## Crystals of three elements: volume per atom, Poisson's ratio and Debye temperature

Data: volume per atom, Poisson's ratio and Debye temperature of 9 crystals of three elements, each value calculated in UPET 0.3.1 with PET-OMat-S.

| crystal | volume per atom (Å³) | Poisson's ratio | elastic Debye temperature (K) |
|---|---|---|---|
| CoNiRu (I4mm) | 11.78 | 0.2517 | 479 |
| Fe2CoGe (F-43m) | 11.67 | 0.3147 | 459 |
| Zn3TeN4 (Pmn2_1) | 13.00 | 0.2702 | 482 |
| La4SeS3 (Pm-3m) | 26.16 | 0.3302 | 256 |
| Ta2GaC (R3m) | 14.43 | 0.2642 | 393 |
| K2ReCl6 (Fm-3m) | 28.31 | 0.2952 | 144 |
| Zr3Mo2N5 (R-3m) | 11.28 | 0.3549 | 482 |
| Si7Ge4Sn3 (Cm) | 24.28 | 0.2266 | 362 |
| Co2NiMo (Pmm2) | 11.90 | 0.2936 | 457 |

The largest volume per atom belongs to K2ReCl6 (28.31 Å³), the smallest volume per atom to Zr3Mo2N5 (11.28 Å³). Crystals with a larger volume per atom mostly have a lower Debye temperature. Zn3TeN4 and Fe2CoGe run against this tendency. Zn3TeN4 has the larger volume per atom, 13.00 Å³ against 11.67 Å³, but its Debye temperature, 482 K, is higher than the 459 K of Fe2CoGe. Mean volume per atom: 11.78 Å³ for the 3 crystals that contain cobalt, 19.58 Å³ for the rest.